The table lists transverse speed of sound, shear modulus and longitudinal speed of sound for 14 crystals of space group R-3m, calculated with PET-OMat-S in UPET 0.3.1.

| crystal | transverse speed of sound (km/s) | shear modulus (GPa) | longitudinal speed of sound (km/s) |
|---|---|---|---|
| Cs4MnNi3F12 | 2.178 | 23 | 4.0 |
| MgGeN2 | 5.116 | 140 | 8.4 |
| RbBiSe2 | 1.793 | 18 | 3.1 |
| Sc2Ga2InN5 | 4.003 | 99 | 7.2 |
| TiMoSi2 | 2.580 | 35 | 5.8 |
| CoNi2Pt | 2.793 | 98 | 5.2 |
| ZrTi4N5 | 5.061 | 148 | 8.9 |
| GdYP2 | 3.049 | 51 | 5.2 |
| GaAuO2 | 2.360 | 55 | 4.8 |
| ScNbC2 | 5.337 | 161 | 8.8 |
| SrZrBi2 | 1.511 | 17 | 3.0 |
| LiAlS2 | 4.180 | 44 | 7.0 |
| CsK3Cl4 | 1.877 | 8 | 3.3 |
| Al2Co5Pt | 2.070 | 40 | 5.1 |

The highest longitudinal speed of sound in the table belongs to ZrTi4N5 (8.9 km/s), the lowest to SrZrBi2 (3.0 km/s). On the whole, longitudinal speed of sound follows transverse speed of sound. Entries with a higher transverse speed of sound mostly show a higher longitudinal speed of sound. The tendency does not hold for GdYP2 compared with TiMoSi2. Although the transverse speed of sound of GdYP2 is higher (3.049 km/s against 2.580 km/s), its longitudinal speed of sound, 5.2 km/s, is lower than the 5.8 km/s of TiMoSi2. Splitting the table into the 3 crystals that contain nitrogen and the remainder gives mean longitudinal speeds of sound of 8.2 km/s and 5.0 km/s, respectively.